For 6 crystals of the NiAs type that contain tin, the lattice parameter c, mean nearest-neighbour distance and Fermi velocity were calculated with PBE using the unnamed code and are given below.

| crystal | c (Å) | mean nearest-neighbour distance (Å) | mean Fermi velocity (×10⁵ m/s) |
|---|---|---|---|
| GaSn | 6.0024 | 2.94 | 10.95 |
| AlSn | 5.5550 | 2.86 | 10.71 |
| SnPb | 7.2223 | 3.22 | 9.47 |
| PtSn | 5.5114 | 2.77 | 9.45 |
| RhSn | 5.7758 | 2.70 | 7.95 |
| CoSn | 4.9126 | 2.55 | 4.73 |

In most cases, the Fermi velocity is higher where the mean nearest-neighbour distance is larger. One departure is seen for SnPb, whose mean nearest-neighbour distance of 3.22 Å is larger than the 2.94 Å of GaSn, while its Fermi velocity of 9.47 ×10⁵ m/s is lower than the 10.95 ×10⁵ m/s of GaSn.